Below are the density, formation energy, lattice parameter a and band gap of 10 crystals of space group I4_1/a. None of these numbers comes from experiment. They were all calculated in SIESTA 5.4.2 at the WC level.

| crystal | density (g/cm³) | formation energy (eV/atom) | a (Å) | band gap (eV) |
|---|---|---|---|---|
| Li4HN | 1.2 | -0.527 | 4.86 | 1.9 |
| AgS4Br | 3.4 | 0.186 | 5.91 | 0.0 |
| AgS4I | 3.8 | 0.177 | 6.04 | 0.0 |
| LiYF4 | 4.0 | -3.911 | 5.19 | 8.0 |
| BaMoSe4 | 5.0 | -0.822 | 6.55 | 0.4 |
| ZrTiO4 | 5.3 | -3.399 | 4.96 | 3.1 |
| SbAsO4 | 5.8 | -1.104 | 5.07 | 1.8 |
| TiSnO4 | 5.9 | -2.303 | 4.95 | 1.9 |
| LiLuF4 | 6.2 | -3.835 | 5.14 | 7.4 |
| WPbO4 | 8.4 | -1.966 | 5.48 | 3.1 |

Now compare band gap and formation energy. Crystals with a larger band gap mostly have a lower formation energy. This is a tendency, not a strict rule. Here is a case that breaks the rule. Li4HN has a band gap of 1.9 eV, SbAsO4 one of 1.8 eV. So the band gap is larger for Li4HN. Its formation energy is -0.527 eV/atom, though, and that is higher than -1.104 eV/atom for SbAsO4. Compare two groups. Group one: the 3 crystals that contain lithium, with a mean band gap of 5.8 eV. Group two: the rest, with 1.5 eV.